Results for point defects in crystals that contain selenium: maximum shift of a host atom and outward shift of the neighbours

The following table holds results for 12 point defects in crystals that contain selenium, namely their maximum shift of a host atom and outward shift of the neighbours. These were computed with PBEsol in the unnamed plane-wave code.

```
crystal	crystal structure	defect	max. shift of a host atom (Å)	mean outward shift of neighbours (Å)
Zn3Hg2Se5	R3m	Se vacancy (site 2 of 5), cell of 29 atoms	0.677	-0.429
CsSeO4	I4_1/amd	Cs vacancy, cell of 23 atoms	0.411	0.091
Pb3SeS2	C2/m	Se-on-Pb antisite (next to 5 S and 1 Se), cell of 36 atoms	0.404	0.028
ZnHg3Se2S2	Pmm2	Zn vacancy, cell of 31 atoms	0.274	-0.092
ScZrAgSe4	Imma	Zr vacancy, cell of 27 atoms	0.252	-0.019
PtSnTeSe2S	–	Se-on-Pt antisite, sheet, cell of 36 atoms	0.204	0.150
Sn3Pb3SeS5	Cm	S vacancy (site 1 of 5), cell of 35 atoms	0.187	-0.098
Mg2SeS	R3m	Se-on-S antisite (site 2 of 2), cell of 32 atoms	0.113	0.084
Zn2CdHg3Se3S3	P31m	S-on-Se antisite, cell of 36 atoms	0.096	-0.088
YbTlSeS	R3m	Tl vacancy, cell of 27 atoms	0.087	0.039
Pb4Se3S	Pmmm	Se-on-Pb antisite (site 3 of 3), cell of 32 atoms	0.071	-0.069
Mg4Hg2Te3Se3	P3m1	Mg-on-Hg antisite (next to 4 Te), cell of 48 atoms	0.041	-0.031
```

- For these crystals, the maximum shift of a host atom does not follow the outward shift of the neighbours in any clear way.
- Among the crystals, 3 contain zinc. Their mean outward shift of the neighbours is -0.203 Å, compared with 0.019 Å for the remaining ones.
- Looking at the outward shift of the neighbours column, the Se-on-Pt antisite in PtSnTeSe2S comes out on top with 0.150 Å and the Se vacancy in Zn3Hg2Se5 at the bottom with -0.429 Å.